The minimum direct gaps of crystals that contain boron

Here are the minimum direct gaps I calculated for 16 crystals that contain boron, using LAK as implemented in VASP 6.6.1. I should add that the structures used here had already been relaxed with rev-vdW-DF2. The mean atomic mass in the table is not a result of the calculations but follows directly from the formula.

```
crystal    structure  minimum direct gap (eV)  mean atomic mass (u)
InBN2           Pmm2                     0.52                 38.41
InB3N4          Pmm2                     0.75                 25.41
B2SbN3          C2/m                     0.77                 30.90
GaB3As2N2       Pmm2                     1.32                 35.00
AlBN2            R32                     2.35                 16.45
B2CO            P3m1                     2.94                 12.41
AlB5N6            Cm                     3.54                 13.76
AlB5N6          Amm2                     3.57                 13.76
AlBN2           Pmm2                     3.61                 16.45
ScB5N6            Cm                     3.72                 15.25
Al3B5N8           C2                     3.77                 15.44
AlB2N3          C2/m                     3.78                 15.10
AlBN2           C2/m                     3.79                 16.45
BN          P6_3/mmc                     4.28                 12.41
BN              Fmm2                     5.29                 12.41
BN               R3m                     5.50                 12.41
```

The minimum direct gap and the mean atomic mass broadly run against each other here, so that a larger minimum direct gap usually comes with a lower mean atomic mass. AlBN2 (C2/m) and B2CO go against the trend. With a minimum direct gap of 3.79 eV, AlBN2 (C2/m) lies above B2CO at 2.94 eV, while its mean atomic mass is higher, at 16.45 u against 12.41 u.